For 14 crystals of two elements, the minimum direct gap and mean nearest-neighbour distance were calculated with TPSS using VASP 6.6.1, and the results are given below.

| crystal | minimum direct gap (eV) | mean nearest-neighbour distance (Å) |
|---|---|---|
| Si7Sn (P-43m) | 0.2 | 2.41 |
| Si3Sn (R3m) | 0.4 | 2.42 |
| PtS (P4_2/mmc) | 0.5 | 2.33 |
| CrSi2 (P6_422) | 0.6 | 2.45 |
| Zr3N4 (Fd-3m) | 0.8 | 2.14 |
| InBr (CsCl type) | 0.9 | 3.41 |
| InI (CsCl type) | 1.1 | 3.61 |
| FeS2 (Pnnm) | 1.4 | 2.23 |
| CdS (rock salt) | 1.8 | 2.74 |
| NaI (CsCl type) | 3.0 | 3.51 |
| BaI2 (fluorite) | 3.9 | 3.61 |
| CsI (CsCl type) | 4.1 | 4.04 |
| CsBr (CsCl type) | 4.6 | 3.80 |
| BaCl2 (fluorite) | 6.0 | 3.18 |

A larger minimum direct gap generally went together with a larger mean nearest-neighbour distance. FeS2 and CrSi2 did not follow this tendency. FeS2 had the larger minimum direct gap of the two (1.4 eV against 0.6 eV), but its mean nearest-neighbour distance of 2.23 Å was smaller than the 2.45 Å of CrSi2. Of all entries, the minimum direct gap of BaCl2 was largest (6.0 eV), and that of Si7Sn was smallest (0.2 eV).